Calculated elastic constant C11 and bulk modulus for crystals that contain vanadium

Using PBE in VASP, the elastic constant C11 and bulk modulus were calculated for 10 crystals that contain vanadium, and the results are tabulated below.

```
crystal    structure  C11 (GPa)  bulk modulus (GPa)
Mg7V           Fm-3m      44.01               40.33
VPd3      Cu3Au type     253.66              179.80
ScV2BrN2       P-6m2     266.13              148.28
VAlC2           P3m1     296.02              162.73
VRuSi2        P4/mmm     298.23              207.40
NaLiV2O4       P-3m1     382.70              161.11
TaVC            P3m1     444.53              233.81
NbVC2         P4/mmm     558.47              295.56
VN           WC type     619.99              332.39
VWN2           P-6m2     659.84              351.54
```

VWN2 has the highest elastic constant C11 (659.84 GPa), while Mg7V has the lowest elastic constant C11 (44.01 GPa). On the whole, the bulk modulus rises with the elastic constant C11.

For NaLiV2O4 and VPd3 the order is different: NaLiV2O4 has the higher elastic constant C11 (382.70 GPa versus 253.66 GPa), while its bulk modulus (161.11 GPa) is lower than that of VPd3 (179.80 GPa). Splitting the table, the 3 crystals that contain nitrogen give a mean elastic constant C11 of 515.32 GPa, and the rest give 325.37 GPa.